# Table of density, volume per atom and Fermi velocity for crystals that contain aluminium

Here are 7 crystals that contain aluminium. The columns show density, volume per atom and Fermi velocity. These are calculated values. The method is LDA, and the program is VASP. The mean atomic mass comes straight from the chemical formula. It is not part of the calculations.

\begin{tabular}{lrrrr}
\hline
crystal & density (g/cm³) & volume per atom (Å³) & mean atomic mass (u) & mean Fermi velocity (×10⁵ m/s) \\
\hline
AlCo2W (P4/mmm) & 11.70 & 11.661 & 82 & 4.005 \\
AlNiCu (P3m1) & 7.06 & 11.701 & 50 & 5.066 \\
TiAlCu2 (P4mm) & 6.44 & 13.015 & 50 & 3.767 \\
TiAlRu2 (Heusler) & 8.59 & 13.392 & 69 & 3.473 \\
AlW3 (Fm-3m) & 15.87 & 15.136 & 145 & 4.942 \\
AlMo2 (fluorite) & 7.19 & 16.858 & 73 & 3.518 \\
AlAg2Sn (P-6m2) & 7.58 & 19.786 & 90 & 11.206 \\
\hline
\end{tabular}

The top value of the density belongs to AlW3: 15.87 g/cm³. The bottom value belongs to TiAlCu2: 6.44 g/cm³. Compare the density with the mean atomic mass. Crystals with a higher density mostly have a higher mean atomic mass too. This is a tendency, not a rule. An exception is AlCo2W compared with AlAg2Sn. Its density is higher: 11.70 g/cm³ versus 7.58 g/cm³. Its mean atomic mass is lower: 82 u versus 90 u. AlAg2Sn has the heavier atoms. Yet it is the less dense of the two. The reason is volume. Each atom of AlAg2Sn takes up 19.786 Å³, against 11.661 Å³ for AlCo2W. Density is mean atomic mass over volume per atom. The extra volume more than makes up for the extra mass.